### Computed values of band gaps for crystals that contain tin

The table below lists the band gaps of 8 crystals that contain tin, as calculated with PBE0 in the unnamed code. Unlike the other columns, the mean atomic mass is obtained from the formula alone and was not calculated.

| crystal | structure | mean atomic mass (u) | band gap (eV) |
|---|---|---|---|
| SnSe | zinc blende | 98.84 | 0.90 |
| CsSnI3 | cubic perovskite | 126.46 | 1.24 |
| CsSnI3 | P4/mbm | 126.46 | 1.46 |
| ZnSnP2 | P-4m2 | 61.51 | 1.97 |
| SnSe2 | CdI2 type | 92.22 | 2.06 |
| SnPSe3 | P2_1/c | 77.32 | 2.38 |
| SnS2 | CdI2 type | 60.94 | 3.09 |
| BaSnO3 | cubic perovskite | 60.81 | 3.38 |

On the whole, a larger band gap is accompanied by a lower mean atomic mass, though some exceptions occur. Exceptions do occur. For CsSnI3 (P4/mbm), a band gap of 1.46 eV is found together with a mean atomic mass of 126.46 u, and for SnSe, a band gap of 0.90 eV together with a mean atomic mass of 98.84 u. Thus CsSnI3 (P4/mbm) has the larger band gap, but its mean atomic mass is higher. The largest band gap in the table is found for BaSnO3, at 3.38 eV, and the smallest band gap for SnSe, at 0.90 eV.